Data on maximum atomic spin moment and gap between filled and empty levels for point defects in crystals that contain oxygen

This table contains calculated maximum atomic spin moment and gap between filled and empty levels for 10 point defects in crystals that contain oxygen. Method: AM05. Program: SIESTA 5.4.2. All structures had been relaxed with r2SCAN before these calculations.

```
crystal   crystal structure                                      defect  max. spin moment of an atom (μB)  gap between filled and empty levels (eV)
MgZnSiO4                 Cm                   B-doped, cell of 28 atoms                             0.318                                     0.000
SiGeO4                 Cmmm                  Ta-doped, cell of 24 atoms                             0.632                                     0.000
YTaSi2O8                I-4  Si vacancy (site 1 of 2), cell of 23 atoms                             0.668                                     0.000
LiNbO3                  R3c                Li vacancy, cell of 39 atoms                             0.117                                     0.000
ZnAlGaO4               Imma                  Li-doped, cell of 28 atoms                             0.136                                     0.000
HfO2                 Pca2_1                  Cu-doped, cell of 24 atoms                             0.302                                     0.226
Mg2ZnO3               P-6m2                  Cu-doped, cell of 48 atoms                             0.567                                     0.317
SnSiO4               C222_1                  Bi-doped, cell of 24 atoms                             0.285                                     0.333
CaCO3                  R-3c                   F-doped, cell of 40 atoms                             0.555                                     0.513
Li2PNO2              Cmc2_1                                       25% C                             0.656                                     0.941
```

The data give no consistent trend of maximum atomic spin moment with gap between filled and empty levels.